Volume per atom and density of crystals of space group I4/mmm

For 13 crystals of space group I4/mmm, the volume per atom and density were calculated with PBE, using the unnamed plane-wave code, and the results are collected in the following table. Of the quantities listed, only the mean atomic mass is independent of the calculations, since it is fixed by the formula.

```json
[
  {"crystal": "Al2B2N", "mean atomic mass (u)": 17.92, "volume per atom (Å³)": 11.2, "density (g/cm³)": 2.66},
  {"crystal": "Pd2Ir", "mean atomic mass (u)": 135.02, "volume per atom (Å³)": 15.2, "density (g/cm³)": 14.78},
  {"crystal": "Al4Cu", "mean atomic mass (u)": 34.29, "volume per atom (Å³)": 15.3, "density (g/cm³)": 3.71},
  {"crystal": "GaW2", "mean atomic mass (u)": 145.80, "volume per atom (Å³)": 15.8, "density (g/cm³)": 15.37},
  {"crystal": "Ta4W", "mean atomic mass (u)": 181.53, "volume per atom (Å³)": 17.8, "density (g/cm³)": 16.95},
  {"crystal": "Zr2BiP2", "mean atomic mass (u)": 90.68, "volume per atom (Å³)": 20.8, "density (g/cm³)": 7.25},
  {"crystal": "Al2Te", "mean atomic mass (u)": 60.52, "volume per atom (Å³)": 21.4, "density (g/cm³)": 4.71},
  {"crystal": "TiSn2", "mean atomic mass (u)": 95.10, "volume per atom (Å³)": 21.5, "density (g/cm³)": 7.35},
  {"crystal": "Ge2Sn", "mean atomic mass (u)": 87.99, "volume per atom (Å³)": 22.0, "density (g/cm³)": 6.64},
  {"crystal": "Na3Be", "mean atomic mass (u)": 19.50, "volume per atom (Å³)": 25.8, "density (g/cm³)": 1.26},
  {"crystal": "CdSn2", "mean atomic mass (u)": 116.61, "volume per atom (Å³)": 26.9, "density (g/cm³)": 7.21},
  {"crystal": "BaSr2O2", "mean atomic mass (u)": 68.91, "volume per atom (Å³)": 28.2, "density (g/cm³)": 4.05},
  {"crystal": "La2S", "mean atomic mass (u)": 103.29, "volume per atom (Å³)": 28.4, "density (g/cm³)": 6.03}
]
```

Comparing the volume per atom with the density across the table reveals no consistent pattern. Density follows directly from the mean atomic mass and the volume per atom, as their quotient. Taking the mass in u and the volume in Å³, one multiplies by 1.6605 to obtain g/cm³.